For 15 crystals of space group P-4m2, the table gives the density and volume per atom as calculated with PET-MAD-S 1.6+D3(BJ) in UPET 0.3.1. The mean atomic mass comes from the formula alone, not from the calculations.

| crystal | mean atomic mass (u) | density (g/cm³) | volume per atom (Å³) |
|---|---|---|---|
| MgZnO2 | 30 | 4.32 | 11.7 |
| Be2SeS | 32 | 3.45 | 15.5 |
| ScTaO4 | 48 | 7.70 | 10.4 |
| Zr3HfO8 | 48 | 7.20 | 11.1 |
| LiCuBr2 | 58 | 4.29 | 22.3 |
| GaInP2 | 62 | 4.54 | 22.5 |
| Al2SbAs | 63 | 4.04 | 25.7 |
| LaTaO4 | 64 | 8.62 | 12.3 |
| Ba2Hf2N3F3 | 73 | 7.91 | 15.3 |
| Ga2SbAs | 84 | 5.50 | 25.3 |
| ZrHfSe4 | 98 | 6.79 | 23.9 |
| CdHgBr4 | 105 | 5.35 | 32.7 |
| CuAgI2 | 106 | 5.83 | 30.3 |
| Hg2SeS | 128 | 7.75 | 27.5 |
| HgZnTe2 | 130 | 6.93 | 31.2 |

Crystals with a higher mean atomic mass mostly have a larger volume per atom as well. Compare LaTaO4 with LiCuBr2: the mean atomic mass is 64 u and 58 u, so LaTaO4 has the higher mean atomic mass. The volume per atom of LaTaO4 (12.3 Å³) is nevertheless smaller than that of LiCuBr2 (22.3 Å³). In the table, CdHgBr4 has the largest volume per atom, at 32.7 Å³, and ScTaO4 has the smallest volume per atom, at 10.4 Å³.